For 9 crystals that contain silicon, the transverse speed of sound, Poisson's ratio and elastic constant C12 were calculated with PBEsol using VASP, and the results are gathered in the following table.

```json
[
  {"crystal": "SiGe5", "structure": "I-4m2", "transverse speed of sound (km/s)": 3.3, "Poisson's ratio": 0.2100, "C12 (GPa)": 21.11},
  {"crystal": "Ti4AlSiN2", "structure": "P-6m2", "transverse speed of sound (km/s)": 5.1, "Poisson's ratio": 0.2228, "C12 (GPa)": 93.79},
  {"crystal": "Si2Sn", "structure": "P3m1", "transverse speed of sound (km/s)": 3.2, "Poisson's ratio": 0.2505, "C12 (GPa)": 41.76},
  {"crystal": "GaCuSiSe4", "structure": "I-4", "transverse speed of sound (km/s)": 2.3, "Poisson's ratio": 0.2549, "C12 (GPa)": 23.21},
  {"crystal": "Si3Sn5", "structure": "P-43m", "transverse speed of sound (km/s)": 2.5, "Poisson's ratio": 0.2610, "C12 (GPa)": 39.40},
  {"crystal": "Si2Pb", "structure": "P3m1", "transverse speed of sound (km/s)": 2.4, "Poisson's ratio": 0.2632, "C12 (GPa)": 36.96},
  {"crystal": "MgSiN2", "structure": "R3m", "transverse speed of sound (km/s)": 5.1, "Poisson's ratio": 0.2816, "C12 (GPa)": 106.35},
  {"crystal": "Re2Si", "structure": "I4/mmm", "transverse speed of sound (km/s)": 3.1, "Poisson's ratio": 0.2984, "C12 (GPa)": 210.89},
  {"crystal": "Ti3MoSi2", "structure": "P-3m1", "transverse speed of sound (km/s)": 3.1, "Poisson's ratio": 0.3611, "C12 (GPa)": 185.44}
]
```

Within this set, Re2Si has the highest elastic constant C12, at 210.89 GPa, whereas SiGe5 has the lowest elastic constant C12, at 21.11 GPa. As a rough tendency, rather than a strict rule, the elastic constant C12 is higher for those crystals whose Poisson's ratio is higher. Si2Pb runs against this tendency: its Poisson's ratio of 0.2632 is higher than that of Ti4AlSiN2 (0.2228), yet its elastic constant C12, 36.96 GPa, is lower than the 93.79 GPa found for Ti4AlSiN2.